# Oxygen-doped crystals: change in volume per atom and distance to the site's neighbours

The table below lists the change in volume per atom and distance to the site's neighbours of 10 oxygen-doped crystals, all calculated with MACE-MPA-0 in MACE.

| crystal | crystal structure | defect | change in volume (%) | mean distance to neighbours (Å) |
|---|---|---|---|---|
| Cu2ZnSnS4 | I-4 | O-doped, cell of 32 atoms | −2.4 | 2.176 |
| Zr2HfTiN4 | R3m | O-doped, cell of 32 atoms | 0.4 | 2.325 |
| Sc5In2N7 | C2/m | O-doped, cell of 28 atoms | −0.4 | 2.308 |
| Hf3InN4 | Pm-3m | O-doped, cell of 32 atoms | 0.4 | 2.398 |
| TaNbN | P4/nmm | O-doped, cell of 24 atoms | 0.3 | 2.289 |
| InAlN2 | R-3m | O-doped, cell of 28 atoms | 0.2 | 2.281 |
| Sc5AlN6 | C2/m | O-doped, cell of 24 atoms | −0.7 | 2.267 |
| ZrN | rock salt | O-doped, cell of 32 atoms | 0.3 | 2.395 |
| ScGaN2 | R-3m | O-doped, cell of 28 atoms | 0.5 | 2.269 |
| AlP | wurtzite | O-doped, cell of 36 atoms | −3.2 | 2.120 |

O-doped Hf3InN4 has the largest distance to the site's neighbours in the table at 2.398 Å, and O-doped AlP the smallest at 2.120 Å. On the whole, change in volume per atom goes up with distance to the site's neighbours: where the distance to the site's neighbours is larger, the change in volume per atom tends to be larger too.

O-doped ZrN and O-doped ScGaN2 go against this. O-doped ZrN has the larger distance to the site's neighbours of the two (2.395 Å against 2.269 Å), yet its change in volume per atom is smaller: 0.3 % against 0.5 %. The 3 crystals that contain aluminium have a mean distance to the site's neighbours of 2.223 Å, the others one of 2.309 Å.